Using Quantum ESPRESSO, r2SCAN calculations were carried out for 12 crystals that contain manganese. The table holds their calculated maximum atomic spin moments. The crystal structures had been relaxed with PBEsol before these calculations. The mean atomic mass in the table was not a calculated result but followed from the formula.

<table>
<tr><th>crystal</th><th>structure</th><th>mean atomic mass (u)</th><th>max. spin moment of an atom (μB)</th></tr>
<tr><td>Li2MnO2F</td><td>Cc</td><td>20.0</td><td>3.3</td></tr>
<tr><td>CsRbMnHgF6</td><td>P4/nmm</td><td>58.8</td><td>2.6</td></tr>
<tr><td>Mn2NiO3</td><td>P-3m1</td><td>36.1</td><td>4.0</td></tr>
<tr><td>MnF2</td><td>rutile</td><td>31.0</td><td>4.2</td></tr>
<tr><td>Na2MnF6</td><td>Fm-3m</td><td>23.9</td><td>2.5</td></tr>
<tr><td>TiMnO3</td><td>R-3</td><td>30.2</td><td>4.0</td></tr>
<tr><td>MnCoB2</td><td>Pmn2_1</td><td>33.9</td><td>2.4</td></tr>
<tr><td>LaMnPO</td><td>P4/nmm</td><td>60.2</td><td>3.0</td></tr>
<tr><td>MnFeNi2</td><td>P4/mmm</td><td>57.0</td><td>3.5</td></tr>
<tr><td>SrCaTiMnO6</td><td>Pmmm</td><td>32.6</td><td>2.5</td></tr>
<tr><td>MnNi</td><td>CsCl type</td><td>56.8</td><td>3.8</td></tr>
<tr><td>MnFePdPt</td><td>Pmmm</td><td>103.1</td><td>4.0</td></tr>
</table>

No clear relation between the maximum atomic spin moment and the mean atomic mass appeared in this table. For the 3 entries that contain nickel, the mean maximum atomic spin moment came to 3.8 μB. For the others it came to 3.2 μB. The maximum atomic spin moment was largest for MnF2, with 4.2 μB, and smallest for MnCoB2, with 2.4 μB.